Logged here are 9 crystals of space group Fmm2 that contain phosphorus with their lattice parameter a, formation energy and minimum direct gap, computed at the PBEsol level using VASP.

```
crystal,a (Å),formation energy (eV/atom),minimum direct gap (eV)
K2Zr2Au2PN3,7.04,-0.5658,0.42
In8AsP7,8.35,-0.2008,0.44
Rb2Ti2Ag2PN3,7.64,-0.3625,0.55
Rb2Zr2Au2PN3,7.06,-0.5500,0.56
AlGaIn2As2P2,8.12,-0.2922,0.68
Cs2Zr2Au2PN3,7.13,-0.5488,0.71
Rb2Ti2Au2PN3,6.51,-0.4624,0.85
Rb2Ti2Cu2PN3,7.33,-0.6478,0.95
Al2Ga2AsP3,7.79,-0.4538,1.47
```

Of the crystals listed, In8AsP7 has the largest lattice parameter a, at 8.35 Å, whilst Rb2Ti2Au2PN3 has the smallest, at 6.51 Å. On the whole, crystals with a larger lattice parameter a also have a higher formation energy. The tendency is not without exceptions. It does not hold for Rb2Ti2Cu2PN3 against Rb2Ti2Au2PN3: lattice parameter a 7.33 Å against 6.51 Å, but formation energy -0.6478 eV/atom against -0.4624 eV/atom, so the formation energy of Rb2Ti2Cu2PN3 is lower. The lattice parameter a shows no steady trend down the group in Rb2Ti2Cu2PN3 7.33 Å, Rb2Ti2Ag2PN3 7.64 Å, Rb2Ti2Au2PN3 6.51 Å, although the rest of the formula stays the same.

Calculations of this kind do not show whether all of these crystals can be made, and some exist only on paper.